**Volume per atom and lattice parameter c of crystals of the WC type that contain copper**

Let us work through a set of 11 crystals of the WC type that contain copper. Their volume per atom and lattice parameter c were calculated with UPET at the PET-OMat-S level and are listed below.

| crystal | volume per atom (Å³) | c (Å) |
|---|---|---|
| AlCu | 13.5 | 4.07 |
| NiCu | 11.2 | 4.15 |
| CoCu | 11.3 | 4.23 |
| CuRh | 13.2 | 4.33 |
| CuPt | 14.0 | 4.33 |
| CuIr | 13.5 | 4.36 |
| CuRu | 13.1 | 4.37 |
| ZrCu | 18.0 | 4.47 |
| TiCu | 14.4 | 4.52 |
| TaCu | 15.5 | 4.57 |
| NbCu | 15.6 | 4.65 |

Comparing the columns, crystals with a larger volume per atom mostly have a larger lattice parameter c as well. An exception appears with AlCu and CuRu. Although AlCu has the larger volume per atom (13.5 Å³ against 13.1 Å³), its lattice parameter c of 4.07 Å is smaller than the 4.37 Å of CuRu.